We calculated the electron affinity and ionisation energy of 13 films that contain oxygen with LDA, using GPAW, and collect the results in the table below. The structures entering the calculations were taken from an earlier relaxation with HSE06.

| crystal | crystal structure | film | electron affinity (eV) | ionisation energy (eV) |
|---|---|---|---|---|
| Ba3ZnN2O(110) | P4/mmm | 14.4 Å | 2.5 | 2.704 |
| Bi2SO2(001) | Pnnm | 5.7 Å | 4.9 | 4.946 |
| MgVO3(110) | Cmcm | 4.7 Å | 3.9 | 4.767 |
| TiO2(101) | I4_1/amd | 14.0 Å | 5.3 | 7.732 |
| SrGeTeO6(11-20) | P312 | 5.1 Å | 4.1 | 6.202 |
| Li2O(311) | antifluorite | 18.0 Å | 1.7 | 4.556 |
| TeO2(100) | P2_12_12_1 | 10.7 Å | 4.2 | 6.925 |
| CaAl2O4(010) | P2_1/m | 9.4 Å | 1.7 | 5.702 |
| GaSiO3(10-11) | P-31m | 10.1 Å | 4.1 | 7.181 |
| ZnMoO4(001) | P2/c | 9.7 Å | 5.2 | 8.088 |
| BiVO4(100) | I4_1/amd | 7.3 Å | 4.6 | 7.639 |
| NbGaO4(001) | P2/c | 12.4 Å | 4.5 | 7.156 |
| SnO2(101) | rutile | 10.7 Å | 6.8 | 7.327 |

- With an ionisation energy of 8.088 eV, ZnMoO4(001) stands at the upper end of the range, while Ba3ZnN2O(110), at 2.704 eV, marks the lower end.
- In general, the electron affinity increases with the ionisation energy, so that a higher ionisation energy mostly goes along with a larger electron affinity.
- For GaSiO3(10-11) and Bi2SO2(001) the trend is reversed: GaSiO3(10-11) has the higher ionisation energy of the two (7.181 eV against 4.946 eV), while its electron affinity is smaller (4.1 eV against 4.9 eV).